## Calculated density, formation energy and maximum zone-centre phonon frequency without LO shift of crystals that contain zirconium

For this report I calculated the density, formation energy and maximum zone-centre phonon frequency without LO shift of 11 crystals that contain zirconium, using MACE-MPA-0 in MACE 0.3.16, and the results are gathered in the table below. The mean atomic mass is fixed by the formula, so it is not one of the calculated results.

```
crystal     structure  density (g/cm³)  mean atomic mass (u)  formation energy (eV/atom)  max. phonon at Γ, no LO shift (cm⁻¹)
Mg2ZrTiO6       Fm-3m            3.713                    28                       −2.60                                   889
BaMgZrHfO6       Pmmm            6.098                    53                       −3.05                                   791
ZrGeO4           P2/c            4.930                    38                       −2.56                                   777
BaZr2SnO6      P4/mmm            5.887                    53                       −2.90                                   729
BaZr2PbO6          Pm            6.727                    62                       −2.99                                   721
Zr2GeSnO8       P-4m2            6.074                    42                       −2.48                                   690
Zr2TiNbO8        C222            4.530                    38                       −3.18                                   675
Zr2HfSnO8        Amm2            7.205                    51                       −3.07                                   673
ZrHfMo2N4      P4/mmm            9.576                    65                       −1.00                                   504
ZrHfN            Cmmm            9.880                    95                       −1.27                                   477
Zr2Au          I4/mmm            9.954                   126                       −0.42                                   208
```

- Of the crystals in the table, Mg2ZrTiO6 has the highest maximum zone-centre phonon frequency without LO shift (889 cm⁻¹) and Zr2Au has the lowest maximum zone-centre phonon frequency without LO shift (208 cm⁻¹).
- The data suggest that the maximum zone-centre phonon frequency without LO shift tends to decrease as the density increases, even if not every crystal follows this.
- BaMgZrHfO6 goes against this. Its density is higher than that of Zr2TiNbO8 (6.098 g/cm³ against 4.530 g/cm³), yet its maximum zone-centre phonon frequency without LO shift is higher (791 cm⁻¹ against 675 cm⁻¹).
- The mean maximum zone-centre phonon frequency without LO shift is 743 cm⁻¹ for the 8 crystals that contain oxygen and 396 cm⁻¹ for all the others.